### Films with (110) faces compared by work function, density of states near the Fermi level and surface energy

For 9 films with (110) faces, the table gives the work function, density of states near the Fermi level and surface energy that PBE calculations in Quantum ESPRESSO yield.

| crystal | crystal structure | film | work function (eV) | DOS within 0.2 eV of the Fermi level (states/eV per atom) | surface energy (J/m²) |
|---|---|---|---|---|---|
| MgIn(110) | P4/mmm | 11.6 Å | 3.9 | 0.491 | 0.534 |
| Fe2NiPt(110) | Pmmm | 6.4 Å | 4.9 | 0.889 | 1.870 |
| Mn3Zn2Al(110) | P4/mmm | 7.8 Å | 4.3 | 0.899 | 1.684 |
| ZrTaC2(110) | P4/mmm | 4.6 Å | 3.1 | 0.308 | 1.652 |
| GePb(110) | zinc blende | 6.8 Å | 4.6 | 0.429 | 0.455 |
| NiRuGe2(110) | P4/mmm | 4.3 Å | 4.8 | 0.650 | 0.802 |
| PbBi(110) | P4/mmm | 5.0 Å | 3.5 | 0.489 | 0.240 |
| ZrMoSi(110) | Fmmm | 6.6 Å | 3.8 | 1.119 | 2.243 |
| Al4W(110) | I4/m | 9.3 Å | 4.1 | 0.502 | 1.605 |

- The density of states near the Fermi level and the surface energy tend to rise together: a higher density of states near the Fermi level usually comes with a higher surface energy.
- MgIn(110) runs against this tendency: its density of states near the Fermi level is higher than that of ZrTaC2(110) (0.491 states/eV per atom against 0.308 states/eV per atom), yet its surface energy is lower (0.534 J/m² against 1.652 J/m²).
- The lowest density of states near the Fermi level belongs to ZrTaC2(110) (0.308 states/eV per atom), the highest density of states near the Fermi level to ZrMoSi(110) (1.119 states/eV per atom).